Young's modulus and bulk modulus across crystals that contain mercury, computed values

Each of the 12 crystals that contain mercury in the table was calculated with MACE-MPA-0 in MACE, and the columns give the Young's modulus and bulk modulus that came out.

| crystal | structure | Young's modulus (GPa) | bulk modulus (GPa) |
|---|---|---|---|
| Mg2In2HgBi | Pm | 16 | 34.4 |
| Zn2CdHg2Te5 | Imm2 | 41 | 37.4 |
| ZnCdHgTe3 | Imm2 | 39 | 37.7 |
| Mg5HgTe3Se2S | Cm | 39 | 39.0 |
| HgGeSb2 | R3m | 27 | 41.4 |
| Mg3Cd2Hg5TeSeS8 | Pm | 40 | 45.3 |
| Mg6Cd2Hg2TeSeS8 | Pm | 42 | 47.6 |
| ZnHgSe2 | Pna2_1 | 47 | 47.6 |
| Mg5ZnHg2Se4S4 | Imm2 | 46 | 48.6 |
| MgHg4S5 | R3m | 41 | 48.7 |
| Mg2HgS3 | P6_3mc | 47 | 53.8 |
| NiHgF3 | cubic perovskite | 100 | 106.4 |

In the Young's modulus column the two ends are NiHgF3 and Mg2In2HgBi: NiHgF3 has the highest Young's modulus with 100 GPa, and Mg2In2HgBi the lowest Young's modulus with 16 GPa. A higher bulk modulus is usually found in the crystals with a higher Young's modulus, although not in every case. An example that breaks the trend is Zn2CdHg2Te5, which has a higher Young's modulus than HgGeSb2 (41 GPa and 27 GPa) but a bulk modulus that is lower (37.4 GPa and 41.4 GPa).

Whether a given crystal can be made is outside what these calculations reveal, and a few of those listed exist only on paper.